# Worked example: substitution energy, change in volume per atom and density of states near the Fermi level of point defects in crystals that contain osmium

For 9 point defects in crystals that contain osmium, the substitution energy, change in volume per atom and density of states near the Fermi level are given in the following table. The values were obtained from calculations with PBEsol in VASP 6.6.1.

| crystal | crystal structure | defect | substitution energy (eV) | change in volume (%) | DOS within 0.4 eV of the Fermi level (states/eV per atom) |
|---|---|---|---|---|---|
| OsSe2 | Pa-3 | Br-doped, cell of 24 atoms | 1.106 | 0.579 | 0.106 |
| TiOs | CsCl type | Au-doped, cell of 32 atoms | 1.541 | 0.828 | 0.346 |
| TaAlOs2 | Heusler | Ga-doped, cell of 32 atoms | 0.903 | 0.072 | 0.069 |
| ScOs2 | P6_3/mmc | Hf-doped, cell of 36 atoms | −0.069 | 0.003 | 0.900 |
| CsOs2O6 | Fd-3m | K-doped, cell of 36 atoms | 0.360 | −0.643 | 0.564 |
| LiAgOs2O6 | R32 | C-doped, cell of 40 atoms | 3.483 | 0.896 | 0.549 |
| YOs2 | P6_3/mmc | La-doped, cell of 36 atoms | 0.962 | 0.600 | 0.937 |
| OsO2 | P4_2/mnm | V-doped, cell of 24 atoms | −3.885 | −0.785 | 0.715 |
| OsB2 | Pmmn | Fe-doped, cell of 24 atoms | −0.276 | −2.018 | 0.257 |

As a rule, crystals with a higher substitution energy are seen to have a larger change in volume per atom as well, although there are exceptions. Not all crystals follow the trend, as Br-doped OsSe2 and La-doped YOs2 show. The substitution energy is higher for Br-doped OsSe2 (1.106 eV versus 0.962 eV), but the change in volume per atom of Br-doped OsSe2, 0.579 %, is smaller than that of La-doped YOs2, 0.600 %. For C-doped LiAgOs2O6, the change in volume per atom is largest in the table, at 0.896 %. For Fe-doped OsB2, it is smallest, at −2.018 %.

The defect energies are given for neutral defects, with atoms exchanged with the pure elements.